**Table of calculated density, volume per atom and formation energy for crystals of four elements**

The table below lists the density, volume per atom and formation energy of 18 crystals of four elements, calculated with PBE in VASP.

```
crystal	structure	density (g/cm³)	volume per atom (Å³)	formation energy (eV/atom)
La2AgAu4Pb	R-3m	11.99	23.899	-0.63
TaW3Si6Ge2	C2/m	10.07	14.370	-0.24
Hf2Sn2PI	P4mm	9.16	22.741	-0.28
PdRuSiGe	P4mm	8.87	14.428	-0.32
Zr2HfNi3Sn3	Imm2	8.55	19.274	-0.67
ZrTi2Nb2N5	R3m	6.95	10.578	-1.43
Ba3ZrSn2O9	P-3m1	6.60	14.841	-2.57
NbCuWO6	R3	6.54	12.302	-2.01
AlGaIn2O4	P-6m2	6.39	12.671	-1.77
Ba2CaSn3O9	Amm2	6.31	14.296	-2.14
Zr2GeSn2C3	Cmm2	5.67	19.355	0.38
Mg2ZnHgO4	Amm2	5.51	14.258	-1.68
CaZnCu4O6	Pmm2	5.39	11.694	-1.07
Ga3In2Sb2As3	Imm2	5.27	28.565	-0.20
CaTi4Cu3O12	Im-3	4.91	10.381	-2.31
ScV2N2Cl	P-6m2	4.65	12.515	-1.06
Al5InAs3N3	P3m1	4.22	16.944	-0.43
Al2GaIn2P5	Cm	3.68	22.911	-0.41
```

Crystals with a higher formation energy tend to have a larger volume per atom as well, although the relation is not strict. The tendency does not hold for CaZnCu4O6 and Ba3ZrSn2O9: with -1.07 eV/atom the formation energy of CaZnCu4O6 is higher than the -2.57 eV/atom of Ba3ZrSn2O9, while the volume per atom of CaZnCu4O6, 11.694 Å³, is smaller than that of Ba3ZrSn2O9, 14.841 Å³. At the two ends of the range in volume per atom are CaTi4Cu3O12, with 10.381 Å³, and Ga3In2Sb2As3, with 28.565 Å³.